### Work function and density of states near the Fermi level across a set of films with (100) faces

For 15 films with (100) faces, the table gives work function and density of states near the Fermi level as calculated with r2SCAN in the unnamed plane-wave code. All structures come from an earlier relaxation with PBEsol, a different method.

\begin{tabular}{lrrrr}
\hline
crystal & crystal structure & film & work function (eV) & DOS within 0.2 eV of the Fermi level (states/eV per atom) \\
\hline
VReSi4(100) & C2/m & 15.3 Å & 4.6 & 0.342 \\
TiO(100) & C2/m & 14.1 Å & 2.6 & 0.407 \\
Mn2PtRuP2(100) & Pmn2\_1 & 3.6 Å & 4.5 & 0.455 \\
NiPtSi(100) & I-4m2 & 5.8 Å & 4.9 & 0.275 \\
FeNi(100) & C2/m & 8.1 Å & 4.9 & 0.872 \\
PdPtW(100) & Imm2 & 5.5 Å & 4.9 & 0.471 \\
Mn3Co3Br2F10(100) & – & 10 Å, Br at the surface & 5.3 & 0.187 \\
HfTa4C5(100) & C2/m & 9.1 Å & 4.5 & 0.386 \\
ZrTiSn2(100) & Pmn2\_1 & 4.2 Å & 4.4 & 0.677 \\
ZrHf4C5(100) & C2/m & 14.1 Å & 3.8 & 0.354 \\
ThPd2Si2(100) & – & 10 Å, Pd at the surface & 4.1 & 0.623 \\
TaNbSe8(100) & P422 & 5.9 Å & 4.4 & 0.335 \\
CaRuO3(100) & Pnma & 8.3 Å & 4.3 & 0.201 \\
TaNb3V2C6(100) & C2/m & 13.8 Å & 4.1 & 0.426 \\
Pd4S(100) & P-42\_1c & 5.1 Å & 5.1 & 0.963 \\
\hline
\end{tabular}

With 5.3 eV, Mn3Co3Br2F10(100) has the largest work function in the table, while TiO(100) has the smallest, 2.6 eV. Here, knowing the work function of a crystal says little about its density of states near the Fermi level.